Crystals that contain boron: effective hole mass and minimum direct gap

This table covers 10 crystals that contain boron. Their effective hole mass and minimum direct gap were calculated in the unnamed plane-wave code at the r2SCAN+rVV10 level.

| crystal | hole mass (mₑ) | minimum direct gap (eV) |
|---|---|---|
| ScB2N3 (Fmm2) | 1.1 | 2.552 |
| InB2N3 (Fmm2) | 1.1 | 3.476 |
| YAlBN3 (P3m1) | 0.9 | 2.343 |
| GaAg2BS4 (I-4) | 0.8 | 2.286 |
| AlB2N3 (Fmm2) | 1.1 | 4.165 |
| AlB3N4 (C2/m) | 1.3 | 3.053 |
| BSb (zinc blende) | 0.2 | 2.908 |
| BP (zinc blende) | 0.3 | 3.601 |
| Sc4BN5 (C2/m) | 0.4 | 1.318 |
| BAs (zinc blende) | 0.2 | 3.437 |

No clear link between minimum direct gap and effective hole mass appears in these data. The 6 crystals that contain nitrogen have a mean effective hole mass of 1.0 mₑ, the others 0.4 mₑ. Compare InB2N3 and BAs. Their minimum direct gaps are close, 3.476 eV and 3.437 eV, yet their effective hole masses are 1.1 mₑ and 0.2 mₑ.